For 6 point defects in crystals that contain barium I ran revPBE calculations in SIESTA 5.4.2. The table shows the resulting gap between filled and empty levels and maximum atomic spin moment. The crystal structures come from a prior PBE relaxation.

```
crystal    crystal structure                             defect  gap between filled and empty levels (eV)  max. spin moment of an atom (μB)
BaNaPdH3            P6_3/mmc         Sr-doped, cell of 36 atoms                                      0.00                             0.139
Ba2LaSbO6                R-3          P-doped, cell of 40 atoms                                      0.37                             0.671
BaTiO3                  P4mm       Ti vacancy, cell of 29 atoms                                      0.00                             0.528
Ba2TiO4               I4/mmm   H interstitial, cell of 36 atoms                                      0.82                             0.354
Ba2HfO4               I4/mmm  Cu interstitial, cell of 36 atoms                                      0.63                             0.333
BaIF                  P4/nmm          S-doped, cell of 24 atoms                                      0.58                             0.833
```

The maximum atomic spin moment ranges from 0.139 μB for Sr-doped BaNaPdH3 up to 0.833 μB for S-doped BaIF. The gap between filled and empty levels tells you little about the maximum atomic spin moment in this table. I don't see a consistent pattern.